## Calculated volume per atom and formation energy for crystals of three elements

The table lists 8 crystals of three elements with their volume per atom and formation energy. We calculated these values with PBE, using VASP 6.6.1. The calculations do not produce the mean atomic mass. We obtain it from the formula of each crystal.

```
crystal     structure  volume per atom (Å³)  formation energy (eV/atom)  mean atomic mass (u)
Pr11In9Ni4       Cmmm                  26.5                       −0.48                   117
PrVP             Pnma                  19.7                       −0.77                    74
NiPt3Si4       Pmc2_1                  14.6                       −0.63                    95
AlW2Mo           Imm2                  15.7                        0.00                   123
NdFe2Hg4       Pmn2_1                  21.6                        0.17                   151
ErNiGe3          Cmmm                  18.0                       −0.55                    89
TaNbSi2          Cmmm                  15.8                       −0.28                    83
Tb6Co2Sn         Immm                  25.4                       −0.32                   132
```

The formation energy spans from −0.77 eV/atom for PrVP to 0.17 eV/atom for NdFe2Hg4. In most cases, the crystals with a higher mean atomic mass also have a higher formation energy. The trend does not hold for Pr11In9Ni4 and TaNbSi2. Pr11In9Ni4 has a mean atomic mass of 117 u, which is higher than the 83 u of TaNbSi2. Its formation energy of −0.48 eV/atom is still lower than the −0.28 eV/atom of TaNbSi2. We separate the 3 crystals that contain nickel from the rest. Their mean formation energy is −0.55 eV/atom, against −0.24 eV/atom for the others.